The work function and mean nearest-neighbour distance of 8 films with (001) faces that contain germanium are given below. These values come from calculations with rev-vdW-DF2 in CP2K 2026.2.

```
crystal         crystal structure                     film  work function (eV)  mean nearest-neighbour distance (Å)
RuGe(001)                   P2_13                    9.8 Å                 4.9                               2.4834
IrGe(001)                    Pnma                    6.3 Å                 5.0                               2.4925
Cu4GeSb(001)                    –  12 Å, Ge at the surface                 4.5                               2.5776
TaNbWGe6(001)                   –   14 Å, W at the surface                 4.8                               2.6067
MoSiGe(001)                     –   8 Å, Ge at the surface                 4.8                               2.6186
Ta2NbGe6(001)                   –  14 Å, Ta at the surface                 4.7                               2.6255
TiTaNbGe6(001)                  –  14 Å, Ti at the surface                 4.5                               2.6336
HfTaNbGe6(001)                  –  14 Å, Hf at the surface                 4.1                               2.6942
```

Of all the crystals, HfTaNbGe6(001) has the largest mean nearest-neighbour distance, with 2.6942 Å. At the other end stands RuGe(001), with 2.4834 Å. There is a general trend between the mean nearest-neighbour distance and the work function. It is not strict, but a larger mean nearest-neighbour distance mostly means a smaller work function. An exception to the trend: MoSiGe(001) has a larger mean nearest-neighbour distance than Cu4GeSb(001) (2.6186 Å against 2.5776 Å), but a larger work function (4.8 eV against 4.5 eV).